Crystals of four elements compared by density and mean nearest-neighbour distance

The table below lists the density and mean nearest-neighbour distance of 19 crystals of four elements, calculated with PBEsol in VASP. The column of mean atomic masses is derived from the formulas and is independent of the calculations.

| crystal | structure | mean atomic mass (u) | density (g/cm³) | mean nearest-neighbour distance (Å) |
|---|---|---|---|---|
| AlBSF4 | F-43m | 20.8 | 3.01 | 1.8156 |
| ZnAgPS4 | I-4 | 47.5 | 3.69 | 2.1580 |
| AlB2As2P | P3m1 | 38.2 | 4.08 | 2.1137 |
| YSc2AlN4 | P2/m | 32.7 | 4.76 | 2.2115 |
| InBAsP | Pm | 57.9 | 5.12 | 2.1917 |
| Mg2HgTe2Se | P3m1 | 97.2 | 5.16 | 2.6908 |
| NaLiFe2Sb2 | P4mm | 64.2 | 5.36 | 2.7036 |
| AlIn5PN5 | P3m1 | 58.5 | 6.08 | 2.1230 |
| VCo2NiSi2 | P2_1/m | 47.3 | 6.99 | 2.2881 |
| GePb2Se2S | Immm | 112.8 | 7.39 | 2.8478 |
| Gd2MnFeSi2 | P-4m2 | 80.2 | 7.55 | 2.5417 |
| ZrNbCN | R3m | 52.5 | 7.60 | 2.2330 |
| CeGaNi2As | I4mm | 80.4 | 8.32 | 2.4993 |
| ScPb2SbO6 | Fm-3m | 67.7 | 8.54 | 2.1605 |
| CoNiPt2Si4 | Pm | 77.5 | 9.76 | 2.3063 |
| TaPb2BiO6 | Pmna | 90.0 | 9.94 | 2.1515 |
| ZrTiCo2Bi2 | P-4m2 | 112.5 | 10.11 | 2.6130 |
| Ta2Nb3CN4 | Cm | 70.9 | 10.94 | 2.2027 |
| InCoAgAu | I-4m2 | 119.6 | 12.39 | 2.7520 |

The largest mean nearest-neighbour distance in the set belongs to GePb2Se2S (2.8478 Å), and the smallest belongs to AlBSF4 (1.8156 Å). On the whole, the mean atomic mass follows the mean nearest-neighbour distance. Where the mean nearest-neighbour distance is larger, the mean atomic mass is usually higher too.

Not every pair follows it, however. For VCo2NiSi2 the mean nearest-neighbour distance is 2.2881 Å and for TaPb2BiO6 it is 2.1515 Å, so VCo2NiSi2 has the larger mean nearest-neighbour distance, but its mean atomic mass of 47.3 u is lower than the 90.0 u found for TaPb2BiO6. A near match in mean nearest-neighbour distance (2.1137 Å for AlB2As2P, 2.1515 Å for TaPb2BiO6) does not carry over to the mean atomic mass, which is 38.2 u for AlB2As2P and 90.0 u for TaPb2BiO6.